### Table of films that contain germanium with minimum direct gap, ionisation energy and electron affinity

The table lists 10 films that contain germanium. For each crystal it gives the minimum direct gap, ionisation energy and electron affinity. All values were calculated with r2SCAN in the unnamed code. Before these calculations, the structures had been relaxed with PBE.

| crystal | crystal structure | film | minimum direct gap (eV) | ionisation energy (eV) | electron affinity (eV) |
|---|---|---|---|---|---|
| Sc2GeTe3Se(100) | Imm2 | 14.5 Å | 0.85 | 4.9 | 4.197 |
| SiGe(10-10) | R-3m | 4.6 Å, H-capped | 2.27 | 5.3 | 3.006 |
| Ag4GeCS6(010) | Cm | 5.9 Å | 1.21 | 5.6 | 4.600 |
| MgGeO3(001) | C2/m | 5.7 Å | 2.26 | 6.9 | 4.662 |
| Si2GeC(100) | Pmn2_1 | 12.4 Å | 0.50 | 5.2 | 4.827 |
| GeO2(110) | rutile | 9.5 Å | 1.70 | 8.0 | 6.353 |
| Ge4Sn(100) | C2/m | 6.1 Å, H-capped | 1.34 | 4.9 | 3.612 |
| Si3Ge2Sn2C3(11-20) | R3m | 7.3 Å | 0.32 | 4.6 | 4.335 |
| Ge2Sn2C(010) | Cm | 7.9 Å | 0.29 | 4.5 | 4.261 |
| GePb3C2(11-20) | P3m1 | 4.0 Å | 0.73 | 4.8 | 4.185 |

Of all crystals here, GeO2(110) has the highest ionisation energy. Its value is 8.0 eV. The lowest ionisation energy is that of Ge2Sn2C(010), at 4.5 eV. The minimum direct gap mostly grows with the ionisation energy. A few crystals may break this pattern. Compare GeO2(110) with SiGe(10-10). The ionisation energy is higher for GeO2(110), at 8.0 eV against 5.3 eV. The minimum direct gap of GeO2(110), 1.70 eV, is nevertheless smaller than that of SiGe(10-10), 2.27 eV. 3 crystals contain tin. Their mean ionisation energy is 4.7 eV. The mean for the others is 5.8 eV. Compare SiGe(10-10) with Si2GeC(100). Their ionisation energies are close, 5.3 eV and 5.2 eV. Their minimum direct gaps are not, 2.27 eV and 0.50 eV.